## Crystals that contain strontium: minimum direct gaps

The table gives minimum direct gaps of 8 crystals that contain strontium. These are calculated values, obtained with PBE in Quantum ESPRESSO 7.5. Geometry relaxation was done with a different method, PBEsol, before these calculations. Mean atomic mass is included for reference. It is derived from the formula alone.

| crystal | minimum direct gap (eV) | mean atomic mass (u) |
|---|---|---|
| Sr2ZrHfO6 (P4mm) | 3.841 | 54.09 |
| BaSr2Hf3O9 (P4/mmm) | 4.033 | 66.14 |
| Sr2TaGaO6 (Fm-3m) | 4.062 | 52.19 |
| Sr2TaAlO6 (P4/mmm) | 1.760 | 47.92 |
| SrLi4P2 (R-3m) | 1.824 | 25.33 |
| SrMnO3 (I4/mcm) | 0.533 | 38.11 |
| SrHfO3 (I4/mcm) | 4.290 | 62.82 |
| BaSrCl2F2 (R-3m) | 3.945 | 55.64 |

In most cases, a larger minimum direct gap goes with a higher mean atomic mass. An exception: Sr2TaGaO6 has a larger minimum direct gap than BaSrCl2F2 (4.062 eV, 3.945 eV), but a lower mean atomic mass (52.19 u, 55.64 u). The 3 crystals that contain hafnium have a mean minimum direct gap of 4.055 eV. The others average 2.425 eV.